Films with (111) faces: surface energy and mean nearest-neighbour distance

The table lists the surface energy and mean nearest-neighbour distance of 7 films with (111) faces, all calculated with EAM in LAMMPS 22 Jul 2025.

```
crystal     crystal structure    film  surface energy (J/m²)  mean nearest-neighbour distance (Å)
Fe(111)                   bcc   6.5 Å                   2.00                                 2.45
Co(111)                   fcc  16.2 Å                   2.33                                 2.49
TaAg3(111)         Cu3Au type   4.8 Å                   0.85                                 2.70
Pd(111)                   fcc  20.5 Å                   1.22                                 2.72
Au3Pt(111)         Cu3Au type   9.3 Å                   0.59                                 2.75
Nb(111)                   bcc  17.9 Å                   2.47                                 2.77
Al(111)                   fcc   6.9 Å                   0.87                                 2.86
```

Plot surface energy against mean nearest-neighbour distance for this set and you get a scatter without an obvious trend. Al(111) has the largest mean nearest-neighbour distance in the table, 2.86 Å, while Fe(111) has the smallest, 2.45 Å.